This brief covers 15 crystals that contain phosphorus. For each, it gives elastic constant C12 and formation energy. The values come from PET-MAD-S 1.6 calculations run in UPET 0.3.1.

```
crystal     structure  C12 (GPa)  formation energy (eV/atom)
TaWMo3P5         P3m1         98                     -0.6907
HfTiPC           P3m1         74                     -1.0088
Zn2PbP2         P-4m2         73                      0.0596
In4Au3P7          R3m         68                     -0.0464
In2PN            P3m1         65                     -0.0706
NbP         rock salt         64                     -0.6484
MgCd2AsP         P3m1         60                     -0.3161
Ga4SbAsP4         R3m         58                     -0.2676
GePbP2          I-42d         56                      0.0803
In3AsPN          P3m1         52                     -0.1085
Mg2GeSnP4         I-4         48                     -0.4040
In3As2P          P3m1         41                     -0.3734
SnP             P-3m1         37                     -0.0064
In2CuPS2        I-4m2         34                     -0.5538
Zn2HgSn3P6      P-4m2         28                     -0.1847
```

At the top of the formation energy range is GePbP2, with 0.0803 eV/atom. At the bottom is HfTiPC, with -1.0088 eV/atom. In this set, the formation energy does not follow the elastic constant C12 in any clear way. By elastic constant C12, In2PN and NbP are almost equal, at 65 GPa and 64 GPa. By formation energy, they are not, at -0.0706 eV/atom and -0.6484 eV/atom.